# How crystals that contain germanium compare in volume per atom and minimum optical phonon frequency

The table below lists the volume per atom and minimum optical phonon frequency of 18 crystals that contain germanium, all calculated with rigid-ion Morse in LAMMPS 22 Jul 2025.

| crystal | volume per atom (Å³) | min. optical phonon at Γ (cm⁻¹) |
|---|---|---|
| Zr2GeSnO8 (I-4) | 11.021 | -59 |
| Zr3GeO8 (Pmmm) | 12.031 | -28 |
| ZrGeO4 (P-4m2) | 10.891 | -164 |
| Si2GeSnO8 (P2/m) | 9.450 | -89 |
| Ca6GeO8 (Fm-3m) | 13.923 | 140 |
| Mg2GeSnO6 (C2/m) | 10.222 | 86 |
| Mg2TiGeO6 (P4/mmm) | 10.595 | -157 |
| Li2CoGeO4 (P2/m) | 8.950 | -104 |
| Si2GeSnO8 (C2/m) | 9.444 | -186 |
| Mg2GeSn2O8 (C2/m) | 11.823 | 81 |
| SiGe2SnO8 (P2/m) | 9.730 | -118 |
| Zr2GeO6 (I4/mmm) | 10.423 | -173 |
| Zr4GeO10 (R-3m) | 10.636 | -165 |
| Mg2TiGeO6 (C2/m) | 9.741 | 108 |
| Si3GeO8 (Immm) | 8.620 | 182 |
| ZrGeO4 (P4/nbm) | 10.381 | 146 |
| Zr3GeO8 (Cmmm) | 11.899 | 163 |
| SrCoGe2O6 (C2/c) | 13.096 | 75 |

Whatever the volume per atom, the minimum optical phonon frequency seems to go its own way in this table.

A quick word on reading the table: a negative number in the phonon frequency column stands for an imaginary frequency. That means the structure is not stable in the form shown here.